## Surface energy and mean nearest-neighbour distance across films with (100) faces

Table entries give the surface energy and mean nearest-neighbour distance for 9 films with (100) faces. These values come from PBE calculations carried out in VASP.

| crystal | crystal structure | film | surface energy (J/m²) | mean nearest-neighbour distance (Å) |
|---|---|---|---|---|
| SiO2(100) | rutile | 4.2 Å | 0.9 | 1.70 |
| Al2O3(100) | C2/m | 17.4 Å | 0.6 | 1.80 |
| CsNa2BO3(100) | Pmmn | 11.7 Å | 0.6 | 1.88 |
| HfTiO4(100) | I-4m2 | 5.9 Å | 0.7 | 1.90 |
| OsB2(100) | Pmmn | 7.2 Å | 2.5 | 1.90 |
| IrO2(100) | rutile | 4.5 Å | 1.8 | 1.97 |
| YInN2(100) | P4/nmm | 8.6 Å | 1.8 | 2.29 |
| TiTaSi2(100) | Cmmm | 3.6 Å | 2.0 | 2.55 |
| RbCuTe(100) | P4/nmm | 11.8 Å | 0.1 | 2.88 |

The surface energy and the mean nearest-neighbour distance appear to vary independently of each other within this set.